### Data for crystals of three elements: calculated mean nearest-neighbour distance, density and formation energy

Listed here are 9 crystals of three elements with their mean nearest-neighbour distance, density and formation energy. These are calculated values, obtained with PET-OMat-S in UPET, not measurements. Unlike the other columns, the mean atomic mass was not calculated but simply taken from the formula.

```
crystal,structure,mean nearest-neighbour distance (Å),mean atomic mass (u),density (g/cm³),formation energy (eV/atom)
Ta3CN2,Ima2,2.1019,97,13.726,-0.91
LaIrGe,I4_1md,2.6750,135,9.689,-0.83
Nb2CN,Imma,2.1944,53,7.769,-0.76
Hf2Ni3Si4,Cmce,2.4210,72,8.799,-0.74
Ta2Nb3P5,C2/m,2.4969,80,8.005,-0.55
AlGa5As6,Pm,2.4879,69,4.803,-0.36
Al2CoAg,P4/mmm,2.5683,55,6.513,-0.33
GaCoCu2,Heusler,2.5047,64,8.777,0.04
Si3Ge2C,Pm,2.1332,40,3.822,0.29
```

As a rule, crystals with a higher formation energy have a lower density, though the tendency is not strict. Compare GaCoCu2 with Nb2CN: the formation energy of GaCoCu2 is higher (0.04 eV/atom against -0.76 eV/atom), while its density is higher (8.777 g/cm³ against 7.769 g/cm³). This runs against the tendency. Of the crystals listed, Si3Ge2C has the highest formation energy, at 0.29 eV/atom, and Ta3CN2 has the lowest formation energy, at -0.91 eV/atom.